# Calculated bulk modulus and longitudinal speed of sound of crystals that contain indium

Listed below are the calculated bulk modulus and longitudinal speed of sound of 9 crystals that contain indium. The calculations were done with PET-MAD-S 1.6 in UPET 0.3.1. These calculations say nothing about whether each crystal can be made. Some of them exist only on paper so far.

```
crystal,structure,bulk modulus (GPa),longitudinal speed of sound (km/s)
Ga3In2As3N2,C2,87,5.03
In4AsP3,P-43m,62,4.50
GaIn4As3P2,Imm2,60,4.39
GaIn2As3,P3m1,57,4.19
In8SbAs6P,Cm,55,3.97
GaIn3Sb2As2,Cm,50,3.85
Mg10Al3In,Cm,46,5.69
GaIn2Bi3,Imm2,35,2.92
GaInTl2Se4,I-42m,28,2.56
```

Looking down the table, one sees that the bulk modulus mostly follows the longitudinal speed of sound: crystals with a higher longitudinal speed of sound usually have a higher bulk modulus. The trend does not hold for Mg10Al3In and GaIn4As3P2. Although Mg10Al3In has the higher longitudinal speed of sound of the two (5.69 km/s against 4.39 km/s), its bulk modulus is lower than that of GaIn4As3P2 (46 GPa against 60 GPa). The highest bulk modulus in the table belongs to Ga3In2As3N2, with 87 GPa, and the lowest bulk modulus to GaInTl2Se4, with 28 GPa.